9 crystals of space group C2/m were calculated with PBEsol in VASP. The table gives their formation energy, mean nearest-neighbour distance and effective electron mass. Unlike the other columns, mean atomic mass follows directly from the formula.

| crystal | formation energy (eV/atom) | mean nearest-neighbour distance (Å) | mean atomic mass (u) | electron mass (mₑ) |
|---|---|---|---|---|
| ScInSi2O7 | -2.8093 | 1.7198 | 30 | 0.486 |
| LaTaGe2O6 | -2.2788 | 1.9993 | 56 | 0.540 |
| Sr3CdF8 | -3.5024 | 2.4125 | 44 | 0.636 |
| NaLiCO3 | -1.7795 | 1.5837 | 15 | 0.698 |
| La2YAg3O6 | -2.2662 | 2.1023 | 66 | 0.703 |
| Sr2HfTiO6 | -3.3871 | 2.0836 | 50 | 0.721 |
| Ca2TiPtO6 | -2.4460 | 2.0471 | 42 | 0.833 |
| V2CrInO8 | -2.1859 | 1.7657 | 33 | 1.188 |
| YScSi2O7 | -3.3081 | 1.7310 | 27 | 1.944 |

Where the mean nearest-neighbour distance is larger, the mean atomic mass is usually higher too. The trend breaks for Sr3CdF8 and LaTaGe2O6. Although the mean nearest-neighbour distance of Sr3CdF8 is larger, at 2.4125 Å against 1.9993 Å, its mean atomic mass of 44 u is lower than the 56 u of LaTaGe2O6. The mean nearest-neighbour distance is largest for Sr3CdF8 at 2.4125 Å and smallest for NaLiCO3 at 1.5837 Å. These results say nothing about whether each crystal can be made. Some exist only on paper so far.